For 9 crystals of space group P-3m1, the band gaps were calculated with r2SCAN+rVV10 in VASP 6.6.1, and the results are collected in the table. Before these calculations, the structures were relaxed with a different method, r2SCAN+D3(BJ). The column for mean atomic mass is derived from the formula rather than from the calculations.

```
crystal    mean atomic mass (u)  band gap (eV)
PtSb2                     146.2            0.0
HfSn4Se10                  96.2            0.8
In2SeS                     85.2            1.0
NbMoS4                     52.8            0.0
TiSb2O6F2                  38.7            2.2
ZrMo2O8                    37.4            3.6
TiAs2O6F2                  30.2            2.9
TiP2O6F2                   22.2            2.8
TiN2O6F2                   19.1            1.6
```

The series TiN2O6F2 1.6 eV, TiP2O6F2 2.8 eV, TiAs2O6F2 2.9 eV, TiSb2O6F2 2.2 eV differs only in one element, taken from successive rows of the same group. The band gap does not follow a steady trend along it. The band gap and the mean atomic mass broadly move in opposite directions: where the band gap is larger, the mean atomic mass is mostly lower. The trend does not hold everywhere. Compared with TiN2O6F2, ZrMo2O8 has a larger band gap (3.6 eV against 1.6 eV), but its mean atomic mass is higher (37.4 u against 19.1 u).